The following mean nearest-neighbour distance and Young's modulus of 9 crystals that contain oxygen come from calculations I ran in Quantum ESPRESSO 7.5 with LDA.

| crystal | mean nearest-neighbour distance (Å) | Young's modulus (GPa) |
|---|---|---|
| Ca4SeO3 (Pm-3m) | 2.5407 | 153 |
| SnO2 (fluorite) | 2.1837 | 189 |
| BaZrO3 (I4/mcm) | 2.2268 | 222 |
| TaAgO3 (cubic perovskite) | 2.1147 | 253 |
| TiSnO3 (cubic perovskite) | 2.0918 | 257 |
| BaTaO3 (cubic perovskite) | 2.1911 | 273 |
| PbTiO3 (cubic perovskite) | 2.1019 | 273 |
| CaTiO3 (cubic perovskite) | 2.0579 | 299 |
| CaSiO3 (cubic perovskite) | 1.9157 | 425 |

The Young's modulus ranges from 153 GPa for Ca4SeO3 to 425 GPa for CaSiO3. On the whole, the mean nearest-neighbour distance falls as the Young's modulus rises, though not for every pair. BaTaO3 and TaAgO3 go against this: BaTaO3 has the higher Young's modulus of the two (273 GPa against 253 GPa), yet its mean nearest-neighbour distance is larger (2.1911 Å against 2.1147 Å).